### Calculated values of minimum direct gaps for a set of crystals of space group Cmcm

We ran r2SCAN calculations in Quantum ESPRESSO for 10 crystals of space group Cmcm, and the table shows the resulting minimum direct gaps. Structure relaxation was done in an earlier step, using PBEsol. No calculation was needed for the mean atomic mass, because it is set by the formula of each crystal.

| crystal | mean atomic mass (u) | minimum direct gap (eV) |
|---|---|---|
| SrZrO3 | 45 | 4.2 |
| BaO2 | 56 | 3.1 |
| La3ReO8 | 61 | 2.2 |
| BaS2 | 67 | 2.2 |
| Y3ReO8 | 48 | 2.1 |
| CsLiO | 52 | 1.9 |
| CsAuO | 115 | 1.8 |
| CsAgO | 86 | 1.7 |
| LiCuO | 29 | 1.5 |
| CsCuS2 | 65 | 1.2 |

The minimum direct gap spans from 1.2 eV for CsCuS2 up to 4.2 eV for SrZrO3. Knowing the mean atomic mass of a crystal here tells you little about its minimum direct gap.